Formation energy and mean nearest-neighbour distance for crystals that contain tin

Here we look at 8 crystals that contain tin. Their formation energy and mean nearest-neighbour distance were calculated with MACE-MPA-0, using MACE 0.3.16, and are collected in the table.

| crystal | structure | formation energy (eV/atom) | mean nearest-neighbour distance (Å) |
|---|---|---|---|
| LiIn2Sn | Heusler | -0.0916 | 3.2158 |
| Si5Sn3 | Amm2 | 0.1390 | 2.4806 |
| Si2Ge3Sn | Cc | 0.0621 | 2.4491 |
| RuSnPb2O6 | P4/mmm | -1.2633 | 2.1846 |
| Mn3SnN | P-4m2 | -0.2152 | 2.1472 |
| CdSnO3 | R-3 | -1.5922 | 2.1131 |
| Mg2SiSnN4 | I-4 | -0.7799 | 1.9016 |
| SnSiO4 | R3m | -2.1789 | 1.7191 |

Of the crystals in the table, Si5Sn3 has the highest formation energy, 0.1390 eV/atom, and SnSiO4 the lowest, -2.1789 eV/atom. As a rule, the formation energy and the mean nearest-neighbour distance rise together here, although the rule need not hold for every pair. A case that runs against it is Si5Sn3, whose formation energy of 0.1390 eV/atom exceeds the -0.0916 eV/atom of LiIn2Sn, while its mean nearest-neighbour distance of 2.4806 Å is smaller than the value for LiIn2Sn, 3.2158 Å.